# Calculated band gaps of crystals with the wurtzite structure

Listed here are 6 crystals with the wurtzite structure with their band gaps. The values were calculated with PBEsol, using Quantum ESPRESSO 7.5. The geometries were taken from an earlier relaxation with r2SCAN. The mean atomic mass requires no calculation beyond the formula itself.

```
crystal  mean atomic mass (u)  band gap (eV)
InP                     72.90           0.56
BP                      20.89           0.87
GaP                     50.35           1.28
AlP                     28.98           1.83
SiC                     20.05           2.12
AlN                     20.49           4.14
```

In this table the largest band gap belongs to AlN (4.14 eV) and the smallest to InP (0.56 eV). On the whole, the mean atomic mass is lower where the band gap is larger.

Compared with BP, GaP has the larger band gap (1.28 eV against 0.87 eV) and yet the higher mean atomic mass (50.35 u against 20.89 u). Descending a group in one element gives the series BP 0.87 eV, AlP 1.83 eV, GaP 1.28 eV, InP 0.56 eV, yet the band gap follows no single direction.

Calculations with PBEsol usually underestimate band gaps relative to measured values.